### Results for chlorine-doped crystals: substitution energy and distance to the site's neighbours

In SevenNet, we ran SevenNet-0 calculations on 16 chlorine-doped crystals. The table holds the resulting substitution energy and distance to the site's neighbours.

| crystal | crystal structure | defect | substitution energy (eV) | mean distance to neighbours (Å) |
|---|---|---|---|---|
| MgZnO2 | R-3m | Cl-doped, cell of 28 atoms | 4.20 | 2.42 |
| ZrHf3O8 | Pmm2 | Cl-doped, cell of 24 atoms | 4.05 | 2.66 |
| ZrP2O7 | Pa-3 | Cl-doped, cell of 40 atoms | 3.67 | 2.12 |
| HfSnO4 | Cmmm | Cl-doped, cell of 24 atoms | 3.58 | 2.51 |
| NbNO | P2_1/c | Cl-doped, cell of 24 atoms | 3.35 | 2.41 |
| NbN | WC type | Cl-doped, cell of 36 atoms | 3.25 | 2.43 |
| SnSiO4 | P2_1 | Cl-doped, cell of 24 atoms | 2.77 | 2.23 |
| K3Ta2NbO9 | P4/mmm | Cl-doped, cell of 60 atoms | 2.68 | 2.42 |
| Ga3InCd2O8 | R-3m | Cl-doped, cell of 28 atoms | 1.99 | 2.56 |
| PtIrO4 | P-42_1m | Cl-doped, cell of 24 atoms | 1.94 | 2.28 |
| LaCuO3 | R-3c | Cl-doped, cell of 40 atoms | 1.47 | 2.18 |
| Ti4CN3 | R-3m | Cl-doped, cell of 32 atoms | 0.40 | 2.32 |
| Zn3TeSeS | P3m1 | Cl-doped, cell of 36 atoms | −0.05 | 2.71 |
| Cs2ZnBr4 | Pnma | Cl-doped, cell of 28 atoms | −0.32 | 2.28 |
| Y2C2IBr | – | Cl-doped, sheet, cell of 24 atoms | −0.41 | 2.83 |
| Ca6Pb2SeN | Fm-3m | Cl-doped, cell of 40 atoms | −0.96 | 2.79 |

With 2.83 Å, the distance to the site's neighbours of Cl-doped Y2C2IBr is the largest in this table. The distance to the site's neighbours of Cl-doped ZrP2O7, 2.12 Å, is the smallest. If you sort the crystals by substitution energy, the distance to the site's neighbours column shows no clear pattern. Each defect is neutral. Atoms added or removed are exchanged with the pure elements, and the energies are given on that basis.